## Surface energy and mean nearest-neighbour distance of films that contain tungsten

I ran PET-MAD-S 1.6 calculations in UPET 0.3.1 for 9 films that contain tungsten, and the table collects their surface energy and mean nearest-neighbour distance.

```
crystal       crystal structure    film  surface energy (J/m²)  mean nearest-neighbour distance (Å)
Nb3W(110)                 Fm-3m   9.2 Å                   2.46                                2.731
TaW(100)                   Cmmm  11.2 Å                   3.52                                2.718
WMo(110)              CsCl type   8.9 Å                   3.24                                2.660
TiW2(0001)            CdI2 type  16.5 Å                   4.04                                2.656
W3Si5Ge(010)               Imm2   4.9 Å                   2.84                                2.497
WP2(100)                   C2/m  14.8 Å                   1.58                                2.406
YWN3(001)                  C2/c   8.7 Å                   1.82                                1.923
WPbO4(001)               I4_1/a  11.9 Å                   0.35                                1.908
CaWO4(001)               I4_1/a   5.8 Å                   0.54                                1.869
```

As a rule, the larger the mean nearest-neighbour distance, the higher the surface energy, although the trend is not strict. Nb3W(110) does not fit the trend. Compared with TiW2(0001), its mean nearest-neighbour distance is larger (2.731 Å against 2.656 Å), while its surface energy is lower (2.46 J/m² against 4.04 J/m²). Of all entries, Nb3W(110) has the largest mean nearest-neighbour distance, at 2.731 Å, and CaWO4(001) has the smallest, at 1.869 Å.